The table lists the density and minimum direct gap of 7 crystals that contain hydrogen, calculated with PBE in CP2K.

```
crystal      structure  density (g/cm³)  minimum direct gap (eV)
SrAlGeH           P3m1            3.945                     1.27
Ca2RuH6          Fm-3m            3.334                     2.39
CaH2              Pnma            1.939                     3.84
LiHF2             R-3m            2.116                     8.14
HgHF      half-Heusler            8.642                     1.33
Sr2H3I           P-3m1            4.166                     2.86
Cu6HS2Cl            C2            5.434                     0.75
```

Most crystals with a larger minimum direct gap have a lower density, with some exceptions. Compare LiHF2 and CaH2. With 8.14 eV, the minimum direct gap of LiHF2 is larger than the 3.84 eV of CaH2, yet its density, 2.116 g/cm³, is higher than 1.939 g/cm³. The largest minimum direct gap belongs to LiHF2 with 8.14 eV, the smallest minimum direct gap to Cu6HS2Cl with 0.75 eV.